The table holds calculated band gap and net spin moment per atom. It covers 6 crystals that contain oxygen. The method is r2SCAN, and the program is VASP 6.6.1. The crystal structures were relaxed with r2SCAN+rVV10 before these calculations. The mean atomic mass follows directly from the formula of each crystal.

| crystal | structure | band gap (eV) | net moment per atom (μB) | mean atomic mass (u) |
|---|---|---|---|---|
| Cr2TeI2O | Pmm2 | 0.00 | 1.03 | 84 |
| Cr2SI2O | Pmm2 | 0.59 | 1.00 | 68 |
| BiFeO3 | P4mm | 1.64 | 0.00 | 63 |
| Re2Cl5O4 | P1 | 1.15 | 0.09 | 56 |
| CrClO | Pmmn | 1.46 | 1.00 | 34 |
| NiH2O2 | P-3m1 | 2.55 | 0.40 | 19 |

Where the band gap is larger, the net spin moment per atom is usually smaller. CrClO and Re2Cl5O4 run against this tendency. The band gap of CrClO is larger, at 1.46 eV against 1.15 eV. Yet its net spin moment per atom is larger, at 1.00 μB against 0.09 μB.